For 14 films that contain oxygen, the maximum atomic spin moment and work function were calculated in the unnamed code at the r2SCAN level and are listed in the table. Structure relaxation was done earlier, with PBE.

```
crystal	crystal structure	film	max. spin moment of an atom (μB)	work function (eV)
Fe2TeO6(001)	P4_2/mnm	17.9 Å	3.92	5.470
Mg3Zn4Cu2O9(010)	–	15 Å, Cu at the surface	0.58	5.638
Hf3V3S4O8(110)	–	7 Å, S at the surface	1.48	6.235
Li2VO3(010)	Cc	12.7 Å	1.18	4.969
FeCuSeO(11-20)	P3m1	7.0 Å	3.48	5.378
LiLaVO4(100)	P4/nmm	3.8 Å	0.74	2.660
TiVO4(010)	Pmn2_1	11.1 Å	1.05	5.105
VO2(100)	P4_2/mnm	11.5 Å	1.09	6.051
SrEuO2(110)	P4/mmm	5.1 Å	6.54	2.103
TiRuO4(010)	Cmmm	6.7 Å	1.00	5.803
TiNbO4(100)	I-4m2	5.9 Å	0.21	3.711
Na2CoRuO4(010)	C2/m	7.6 Å	2.53	3.319
Na2CoSnO4(010)	C2/m	4.7 Å	2.54	4.340
TiTaO4(110)	I4_1md	7.1 Å	0.22	4.497
```

We see no clear link between the work function and the maximum atomic spin moment among these crystals. The maximum atomic spin moment is largest for SrEuO2(110) and smallest for TiNbO4(100), with values of 6.54 μB and 0.21 μB. Averaged over the 4 crystals that contain titanium, the maximum atomic spin moment is 0.62 μB. For the rest it is 2.41 μB.